**Films with (111) faces that contain germanium compared by minimum direct gap and electron affinity**

We report minimum direct gap and electron affinity of 8 films with (111) faces that contain germanium, all computed with PBEsol using GPAW.

```
crystal,crystal structure,film,minimum direct gap (eV),electron affinity (eV)
Mg2Ge(111),–,"11 Å, Mg at the surface",0.78,2.870
Ge(111),diamond,"13.1 Å, H-capped",0.34,4.059
Ge4H(111),–,"13 Å, H-capped, H at the surface",0.34,4.061
Cs2GeCl6(111),Fm-3m,11.8 Å,2.29,4.250
Mg4Be2Ge3(111),–,"11 Å, Be at the surface",0.64,4.598
Ge4Br(111),–,"13 Å, H-capped, Br at the surface",0.19,5.230
Ge4Cl(111),–,"13 Å, H-capped, Cl at the surface",0.22,5.652
Ge4F(111),–,"13 Å, H-capped, F at the surface",0.20,6.880
```

- Extremes of electron affinity: Ge4F(111) at 6.880 eV and Mg2Ge(111) at 2.870 eV.
- Crystals with a larger minimum direct gap mostly have a smaller electron affinity.
- The trend does not hold for Cs2GeCl6(111) and Ge(111): with a larger minimum direct gap (2.29 eV against 0.34 eV), Cs2GeCl6(111) has a larger electron affinity (4.250 eV against 4.059 eV).